Computed values of elastic constant C11, lattice parameter a and density of states near the Fermi level in crystals of space group P4mm that contain germanium

Each row of the table is one of 6 crystals of space group P4mm that contain germanium. The columns hold elastic constant C11, lattice parameter a and density of states near the Fermi level. These were obtained from calculations with r2SCAN in the unnamed code.

```
crystal,C11 (GPa),a (Å),DOS within 0.2 eV of the Fermi level (states/eV per atom)
TiWGe2,259.51,3.39,0.5
TiMoGe2,254.10,3.39,0.4
TaWSi2Ge2,331.59,3.29,0.2
WMoSi2Ge2,394.72,3.26,0.1
NbWSi3Ge,331.20,3.26,0.2
IrRuSiGe,423.90,2.90,0.4
```

Crystals with a higher elastic constant C11 mostly have a smaller lattice parameter a. The tendency does not hold for every pair. For TaWSi2Ge2, the elastic constant C11 is higher than for NbWSi3Ge (331.59 GPa and 331.20 GPa), but the lattice parameter a is larger (3.29 Å and 3.26 Å). For IrRuSiGe, the elastic constant C11 is 423.90 GPa. No other crystal in the table reaches this value. At the other end, TiMoGe2 has the lowest elastic constant C11, 254.10 GPa.